## Band gap, formation energy and density computed for crystals that contain gallium

The band gap, formation energy and density of 12 crystals that contain gallium are given in the table. All of them were obtained from calculations with PBE in the unnamed plane-wave code.

| crystal | band gap (eV) | formation energy (eV/atom) | density (g/cm³) |
|---|---|---|---|
| Ba2VGaO6 (Pmm2) | 1.011 | -2.4592 | 6.2 |
| CaGa4O7 (C2/c) | 2.535 | -2.0757 | 4.3 |
| Sc8Al2GaInN12 (P-1) | 0.807 | -1.3676 | 4.8 |
| Ba5SrGaBiO2 (Pmm2) | 0.000 | -1.3485 | 5.6 |
| GaInCuAgO4 (P3m1) | 0.000 | -1.1217 | 6.5 |
| ScGa2N3 (P3m1) | 1.878 | -0.7692 | 4.9 |
| Al3GaIn4Se12 (R3) | 0.000 | -0.5535 | 5.4 |
| AlGa4In3As8 (Pm) | 0.000 | -0.3100 | 5.0 |
| Ga4PN3 (P-43m) | 0.000 | -0.2374 | 5.3 |
| Al3Ga3Bi2As4 (Cm) | 0.000 | -0.2281 | 5.3 |
| AlGaInBSb4 (Cm) | 0.000 | 0.1387 | 5.2 |
| Ga2Si3Ge (F222) | 0.000 | 0.2295 | 4.7 |

On the whole, the band gap goes down as the formation energy goes up: where the formation energy is higher, the band gap is mostly smaller. Compare ScGa2N3 with Sc8Al2GaInN12: the formation energy is -0.7692 eV/atom for ScGa2N3 and -1.3676 eV/atom for Sc8Al2GaInN12, so ScGa2N3 has the higher formation energy. Even so, its band gap of 1.878 eV is larger than the 0.807 eV of Sc8Al2GaInN12. Ga2Si3Ge has the highest formation energy in the table, at 0.2295 eV/atom. The lowest formation energy belongs to Ba2VGaO6, at -2.4592 eV/atom.

PBE usually gives volumes slightly larger than measured ones, and so densities slightly too low.